# Table of calculated density and volume per atom for crystals that contain silicon

The table below lists the density and volume per atom of 6 crystals that contain silicon, calculated at the GFN1-xTB level with tblite.

\begin{tabular}{lrrr}
\hline
crystal & structure & density (g/cm³) & volume per atom (Å³) \\
\hline
SiGe6Sn5 & P31m & 5.4 & 27.2 \\
SiGe8Sn & Cm & 4.9 & 24.7 \\
Si4Ge3Sn3 & Cm & 4.4 & 25.6 \\
Si5Ge2Sn & R3m & 3.6 & 23.6 \\
Si5Ge3 & R3m & 3.3 & 22.8 \\
SiC & P-6m2 & 2.9 & 11.7 \\
\hline
\end{tabular}

Among the crystals in the table, SiGe6Sn5 has the highest density (5.4 g/cm³), whereas SiC has the lowest (2.9 g/cm³). A higher density is mostly found in crystals whose volume per atom is also larger. Not all pairs follow the trend. For Si4Ge3Sn3, the volume per atom is larger than for SiGe8Sn (25.6 Å³ against 24.7 Å³), while the density of Si4Ge3Sn3 (4.4 g/cm³) is lower than that of SiGe8Sn (4.9 g/cm³). The density equals the mean atomic mass divided by the volume per atom. With the mass in u and the volume in Å³, multiplying the quotient by 1.6605 gives the density in g/cm³.